For 16 crystals that contain zirconium, the formation energy and volume per atom shown below come from calculations with PBEsol, run in GPAW.

```
crystal              formation energy (eV/atom)  volume per atom (Å³)
ZrC12 (Fm-3m)                            2.0888                 6.932
ZrSi3Ge2C2 (Amm2)                        0.1844                16.359
ZrWC (Ima2)                              0.0058                12.996
ZrMo7Si8 (Pmmm)                         -0.1664                14.495
ZrW3Si4 (Pmm2)                          -0.1907                15.327
Zr5CdPb3 (P6_3/mcm)                     -0.3623                21.938
ZrFe6SiGe5 (P-6m2)                      -0.3978                12.923
ZrCu2PbSe4 (Pm)                         -0.6291                22.062
Zr3VC4 (Pm-3m)                          -0.6884                11.791
ZrTaC2 (P-3m1)                          -0.8184                11.770
Zr3CuPd3Si2 (P-62m)                     -0.8680                16.048
Zr2CS (P6_3/mmc)                        -1.5153                14.971
ZrHf2TaO8 (Pmm2)                        -3.2331                10.779
Zr3TiO8 (Pmm2)                          -3.3706                10.738
SrCaZr2O6 (Imm2)                        -3.3750                13.278
Ba2ZrHfO6 (Fm-3m)                       -3.3949                14.543
```

In this table, formation energy and volume per atom show no clear relation to each other. Looking at formation energy alone, ZrC12 leads with 2.0888 eV/atom, and Ba2ZrHfO6 trails with -3.3949 eV/atom. Among the 4 crystals that contain oxygen, the mean formation energy is -3.3434 eV/atom. For all the others it is -0.2798 eV/atom.